**Table of change in volume per atom and distance to the site's neighbours for point defects in crystals that contain antimony**

Here are change in volume per atom and distance to the site's neighbours for 10 point defects in crystals that contain antimony. The calculations used r2SCAN+D3(BJ) and were carried out in VASP 6.6.1.

```
crystal      crystal structure                                         defect  change in volume (%)  mean distance to neighbours (Å)
Ga3SbAs2                  P3m1                                          25% C                  -8.4                           2.2094
BiSb3Te6                   R3m                      P-doped, cell of 30 atoms                  -2.6                           2.6385
MgAuSb                   I-4m2  25% Sn, −2% biaxial strain in the (001) plane                  -0.8                           2.7432
BiSbTeSe2                  R3m                                         25% Ti                  -2.2                           2.7657
Ga2In4Sb3P3               Pmm2                                         25% Cd                  -1.3                           2.7885
Sb4Se3S3                P2_1/m                                       6.25% Cd                  -1.1                           2.8352
In2Sb2Te5Se                 Cm                                         20% Bi                  -1.2                           3.0893
Bi3SbTe3Se3                 Cm                     Pb-doped, cell of 30 atoms                  -0.8                           3.1305
BiSbTe2Se                 C2/m                                         25% Br                   0.8                           3.1346
Bi5SbTe5Se4               P3m1                                        8.33% I                   2.0                           3.2216
```

A larger distance to the site's neighbours tends to go with a larger change in volume per atom. In2Sb2Te5Se with 20% Bi and MgAuSb with 25% Sn are one exception to this. The distance to the site's neighbours of In2Sb2Te5Se with 20% Bi is larger (3.0893 Å against 2.7432 Å). Its change in volume per atom is smaller (-1.2 % against -0.8 %). The change in volume per atom ranges from -8.4 % for Ga3SbAs2 with 25% C to 2.0 % for Bi5SbTe5Se4 with 8.33% I.